## Table of density and volume per atom for crystals that contain molybdenum

The table lists the density and volume per atom of 8 crystals that contain molybdenum, calculated with vdW-DF-C09 in SIESTA. The column of mean atomic masses follows from the formulas and requires no calculation of the crystals.

```
crystal     structure  mean atomic mass (u)  density (g/cm³)  volume per atom (Å³)
ZrMoTe8          P422                120.80            6.776                29.605
MoSe3            Imma                 83.22            6.153                22.459
WMoTe2Se2       P-6m2                115.49            8.550                22.429
WMoSe4           P3m1                 99.28            8.321                19.811
HfMoSi           Ima2                100.84           10.348                16.181
Nb3AlRhMo3       Pmm2                 87.06            9.070                15.939
W3MoO12          P4mm                 52.47            6.258                13.921
MoN         NiAs type                 54.98            9.123                10.007
```

In general, the mean atomic mass is higher where the volume per atom is larger. Although the volume per atom of MoSe3 (22.459 Å³) is larger than that of HfMoSi (16.181 Å³), the mean atomic mass of MoSe3 (83.22 u) is lower than that of HfMoSi (100.84 u).

The volume per atom is almost equal for MoSe3 and WMoTe2Se2, at 22.459 Å³ and 22.429 Å³. The mean atomic mass, in contrast, is 83.22 u for MoSe3 and 115.49 u for WMoTe2Se2. Of the crystals in the table, ZrMoTe8 has the largest volume per atom (29.605 Å³) and MoN the smallest volume per atom (10.007 Å³).